Substitution energy and maximum atomic spin moment across point defects in crystals that contain nitrogen

The table lists the substitution energy and maximum atomic spin moment of 7 point defects in crystals that contain nitrogen, calculated with PBE in GPAW.

| crystal | crystal structure | defect | substitution energy (eV) | max. spin moment of an atom (μB) |
|---|---|---|---|---|
| Si3Ge3N8 | Pm | C-doped, cell of 28 atoms | 2.9 | 0.245 |
| Si5GeN8 | Pm | O-doped, cell of 28 atoms | 0.0 | 0.209 |
| Al4P3N | P-43m | Ge-doped, cell of 32 atoms | 2.2 | 0.125 |
| MgGeN2 | P3m1 | Al-doped, cell of 36 atoms | -1.5 | 0.115 |
| TiHgN2 | P3m1 | Si-doped, cell of 36 atoms | 3.4 | 0.100 |
| YInN2 | Imm2 | Cd-doped, cell of 32 atoms | 5.4 | 0.053 |
| Ge3N4 | I-43d | In-doped, cell of 28 atoms | 1.9 | 0.040 |

Within this set, the substitution energy shows no consistent dependence on the maximum atomic spin moment. In terms of maximum atomic spin moment, C-doped Si3Ge3N8 (0.245 μB) and In-doped Ge3N4 (0.040 μB) mark the two ends of the range. The defects considered are neutral. Their energies are given for exchange of atoms with the pure elements.